Calculations with r2SCAN, performed in the unnamed plane-wave code, provide the maximum shift of a host atom, outward shift of the neighbours and defect formation energy of the 15 point defects in crystals that contain aluminium gathered in the following table.

| crystal | crystal structure | defect | max. shift of a host atom (Å) | mean outward shift of neighbours (Å) | defect formation energy (eV) |
|---|---|---|---|---|---|
| ScAlO3 | R3c | O vacancy, cell of 39 atoms | 0.05 | -0.011 | 7.070 |
| Y2AlSi2 | Immm | Al vacancy, cell of 34 atoms | 0.06 | -0.040 | 2.034 |
| AlGaO3 | R3c | Ga-on-Al antisite, cell of 40 atoms | 0.06 | 0.049 | 3.178 |
| Al3Fe5 | Im-3m | Fe-on-Al antisite, cell of 32 atoms | 0.08 | -0.032 | 0.151 |
| Sr3NbAl2O9 | P-3m1 | Sr vacancy (site 2 of 2), cell of 44 atoms | 0.10 | 0.060 | 9.650 |
| Zr2Al3Au | R-3m | Au vacancy, cell of 47 atoms | 0.10 | -0.084 | 3.043 |
| GaAlN2 | Cm | N vacancy (site 4 of 6), cell of 35 atoms | 0.11 | -0.004 | 6.498 |
| TiAl2NiCu4 | Pmmm | Ni-on-Al antisite (next to 2 Al, 8 Cu and 2 Ti), cell of 32 atoms | 0.12 | -0.039 | 0.051 |
| ScAlGaInO6 | R3 | Al-on-Sc antisite, cell of 40 atoms | 0.18 | -0.127 | 1.792 |
| Y3Ti3Al2C2 | P4mm | Al vacancy (8-fold site), cell of 29 atoms | 0.23 | 0.016 | 3.265 |
| ScAlN2 | P4/mmm | N vacancy (next to 4 Al and 2 Sc), cell of 31 atoms | 0.24 | 0.070 | 3.744 |
| Al8Mo3 | C2/m | Al vacancy (site 1 of 4), cell of 32 atoms | 0.26 | -0.049 | 2.641 |
| AlGa3In2N6 | P3m1 | Ga vacancy (site 1 of 3), cell of 35 atoms | 0.35 | 0.258 | 7.468 |
| La2MgZn3Al4 | P-4m2 | Al vacancy (site 3 of 3), cell of 29 atoms | 0.55 | -0.162 | 1.008 |
| ThAl8Pd4 | I4/mmm | Th-on-Pd antisite, cell of 26 atoms | 1.01 | 0.241 | 4.951 |

In terms of defect formation energy, the table spans from the Ni-on-Al antisite in TiAl2NiCu4, at 0.051 eV, up to the Sr vacancy in Sr3NbAl2O9, at 9.650 eV. Crystals with a larger outward shift of the neighbours tend to have a higher defect formation energy as well. An example of an exception is provided by the Fe-on-Al antisite in Al3Fe5 and the Au vacancy in Zr2Al3Au. The outward shift of the neighbours is larger for the Fe-on-Al antisite in Al3Fe5 (-0.032 Å) than for the Au vacancy in Zr2Al3Au (-0.084 Å), but the defect formation energy is lower for the Fe-on-Al antisite in Al3Fe5, at 0.151 eV against 3.043 eV. For the 3 entries that contain nitrogen, the mean defect formation energy comes to 5.903 eV. The other entries average 3.236 eV. The defects considered here are neutral, and their energies refer to atoms exchanged with the pure elements.